Computed mean nearest-neighbour distance and density in crystals of space group P-3m1

The table below lists the mean nearest-neighbour distance and density of 10 crystals of space group P-3m1, which I calculated with PBEsol in GPAW. The mean atomic mass is taken from the formula, so it is not a calculated result like the rest of the table.

```
crystal     mean nearest-neighbour distance (Å)  density (g/cm³)  mean atomic mass (u)
Mn2NiO3                                  2.1282             6.06                  36.1
Sr3Sc2TiO9                               2.1467             4.64                  36.3
Ti4AlGaC2                                2.2792             4.80                  39.0
ZnAl2                                    2.7443             4.24                  39.8
TiCo                                     2.5278             6.68                  53.4
TaCrAlC                                  2.2097             8.98                  68.0
Ta2VC3                                   2.1603            12.07                  74.8
SrCd2P2                                  2.7072             5.38                  74.9
ZnAl2Pt                                  2.5353             7.54                  78.6
Hf5TiC2N4                                2.2353            12.41                  85.0
```

As a rough rule, the higher the density, the higher the mean atomic mass, with some exceptions. I would point to Mn2NiO3 and ZnAl2 as a case that goes against this. Although Mn2NiO3 has the higher density (6.06 g/cm³, compared with 4.24 g/cm³), its mean atomic mass (36.1 u) is lower than that of ZnAl2 (39.8 u). Why is ZnAl2 the less dense one despite its heavier atoms? Its volume per atom of 15.58 Å³ exceeds the 9.89 Å³ of Mn2NiO3, and that outweighs the extra mass. The 4 crystals that contain carbon have a mean density of 9.56 g/cm³, the others one of 5.76 g/cm³. The density ranges from 4.24 g/cm³ for ZnAl2 up to 12.41 g/cm³ for Hf5TiC2N4.